**Calculated surface energy, ionisation energy and band gap for films that contain nitrogen**

The table below lists the surface energy, ionisation energy and band gap of 6 films that contain nitrogen, which I calculated with PBE in VASP.

```
crystal         crystal structure    film  surface energy (J/m²)  ionisation energy (eV)  band gap (eV)
Al5InN6(10-10)               P31m   9.6 Å                  2.074                   6.014          2.357
BN(11-20)                wurtzite  12.8 Å                  2.182                   6.709          4.031
ScAlGaN3(010)                C2/c  13.9 Å                  1.710                   4.149          1.398
Ca2NCl(11-20)               P-3m1   5.4 Å                  0.886                   2.683          0.454
Ga3As2N(100)                I-4m2   3.8 Å                  0.361                   4.675          0.237
InAlN2(100)                Pna2_1  14.4 Å                  1.589                   5.234          0.925
```

Of all entries, BN(11-20) shows the highest ionisation energy (6.709 eV), while Ca2NCl(11-20) shows the lowest ionisation energy (2.683 eV). The data show a positive link between ionisation energy and band gap, although some crystals may not follow it. I find that Ga3As2N(100) and ScAlGaN3(010) break the tendency. Ga3As2N(100) has the higher ionisation energy (4.675 eV to 4.149 eV), while its band gap, 0.237 eV, is smaller than that of ScAlGaN3(010), 1.398 eV.